# Crystals that contain zinc: density of states near the Fermi level and formation energy

Below are the calculated density of states near the Fermi level and formation energy of 9 crystals that contain zinc. The calculations used revPBE as implemented in SIESTA 5.4.2.

```
crystal,DOS within 0.2 eV of the Fermi level (states/eV per atom),formation energy (eV/atom)
Zn5Pb (R32),0.251,0.21
Zn5Sb (R32),0.282,0.17
LiZn (CsCl type),0.306,-0.14
Mg2Zn (R32),0.315,-0.01
Mg2Zn (P-6m2),0.352,0.00
SrZnOsO4 (I4mm),0.426,-1.33
TaZn2 (cubic Laves),0.431,-0.08
Ti2ZnPt (P4mm),0.624,-0.58
Zr2ZnPt (P4mm),0.625,-0.60
```

In most pairs of crystals, the one with the higher formation energy has the lower density of states near the Fermi level. The tendency does not hold for Mg2Zn (P-6m2) and LiZn. Although the formation energy of Mg2Zn (P-6m2) is higher (0.00 eV/atom compared with −0.14 eV/atom), its density of states near the Fermi level of 0.352 states/eV per atom is higher than the 0.306 states/eV per atom of LiZn.

Here, too, the tendency does not hold. For Ti2ZnPt, the formation energy is higher than for SrZnOsO4 (−0.58 eV/atom and −1.33 eV/atom), whereas the density of states near the Fermi level is higher (0.624 states/eV per atom and 0.426 states/eV per atom). Of all the entries, Zn5Pb reaches the highest formation energy and SrZnOsO4 the lowest, with 0.21 eV/atom and −1.33 eV/atom respectively.